For 9 crystals that contain titanium I have computed the formation energy and mean nearest-neighbour distance with r2SCAN, using VASP 6.6.1. The results are collected in the table below.

| crystal | formation energy (eV/atom) | mean nearest-neighbour distance (Å) |
|---|---|---|
| TiWMoC2 (R3m) | −0.283 | 2.12 |
| TiNi (CsCl type) | −0.339 | 2.59 |
| TiTaRu2 (P4/mmm) | −0.609 | 2.68 |
| Ti4PdPt3Si2Sn2 (Cmm2) | −0.896 | 2.58 |
| Hf7TiC5 (Cm) | −0.922 | 2.22 |
| ZrTiN2 (Cm) | −1.927 | 2.15 |
| Ti3WO8 (Cm) | −2.962 | 1.93 |
| TiNbO4 (Pmn2_1) | −3.090 | 1.97 |
| Ti3TaO8 (Pmmm) | −3.252 | 1.98 |

There is a tendency, though not a strict one, for the formation energy to increase with the mean nearest-neighbour distance. I note an exception in Ti4PdPt3Si2Sn2 and TiWMoC2. Although Ti4PdPt3Si2Sn2 has a larger mean nearest-neighbour distance (2.58 Å) than TiWMoC2 (2.12 Å), its formation energy of −0.896 eV/atom is lower than the −0.283 eV/atom found for TiWMoC2. I find another exception in Ti3TaO8 and Ti3WO8. With a mean nearest-neighbour distance of 1.98 Å, Ti3TaO8 exceeds Ti3WO8 (1.93 Å), but the formation energy of Ti3TaO8, −3.252 eV/atom, is lower than the −2.962 eV/atom found for Ti3WO8.